**Computed lattice parameter a and formation energy for crystals with the half-Heusler structure**

The table below collects the lattice parameter a and formation energy for 9 crystals with the half-Heusler structure, computed with SevenNet-l3i5 in SevenNet. As for the mean atomic mass, that's read straight off the formula rather than computed.

```
crystal   a (Å)  mean atomic mass (u)  formation energy (eV/atom)
HfCoBi   6.3885                 148.8                       0.593
NiPdSi   5.5629                  64.4                      -0.171
MnNiSb   5.8933                  78.5                      -0.244
TiCoBi   6.0453                 105.3                      -0.286
TaNiSi   5.6318                  89.2                      -0.441
CePdBi   6.8726                 151.8                      -0.851
DyPdBi   6.7299                 159.3                      -0.942
YPdBi    6.7398                 134.8                      -0.948
LuPtBi   6.6745                 193.0                      -1.003
```

On the whole, mean atomic mass and lattice parameter a go up together, in the sense that crystals whose mean atomic mass is higher mostly have a larger lattice parameter a. Not every pair fits. With 193.0 u, LuPtBi has a higher mean atomic mass than CePdBi (151.8 u), and still its lattice parameter a of 6.6745 Å is smaller than that of CePdBi, 6.8726 Å.

Here's one grouping: 3 crystals that contain nickel, with a mean lattice parameter a of 5.6960 Å, and the others, with a mean of 6.5751 Å. Of all the crystals here, CePdBi gives the largest lattice parameter a, 6.8726 Å, and NiPdSi the smallest lattice parameter a, 5.5629 Å.